### Crystals that contain tin and their elastic constant C13 and elastic constant C12

This table covers 14 crystals that contain tin. It gives their elastic constant C13 and elastic constant C12, calculated with PBEsol. The program was SIESTA 5.4.2.

| crystal | C13 (GPa) | C12 (GPa) |
|---|---|---|
| InCuSn2 (P4/mmm) | 57 | 64 |
| Si2Ge3Sn3 (P3m1) | 27 | 38 |
| Sn6O (P-31m) | 54 | 56 |
| Cd2SnS3 (P-3m1) | 59 | 53 |
| ZnCdSn2O4 (P4/mmm) | 88 | 88 |
| MgSnS2 (P4/mmm) | 19 | 64 |
| ZnSnTe2 (R-3m) | 43 | 39 |
| Sn2SeS (P4/mmm) | 14 | 63 |
| MgSnSe2 (P4/mmm) | 18 | 58 |
| TiSnS4 (I-4) | 18 | 7 |
| SnPb2Se3 (P-3m1) | 42 | 27 |
| InRuSn4 (I4/mcm) | 54 | 45 |
| Sn2SeS (R-3m) | 46 | 31 |
| MgSnTe2 (P4/mmm) | 12 | 50 |

There is no clear link between the elastic constant C13 and the elastic constant C12 in these data. One element moves down its group in the series MgSnS2 64 GPa, MgSnSe2 58 GPa, MgSnTe2 50 GPa. The elastic constant C12 decreases at every step. The highest elastic constant C12 belongs to ZnCdSn2O4, at 88 GPa. The lowest elastic constant C12 belongs to TiSnS4, at 7 GPa.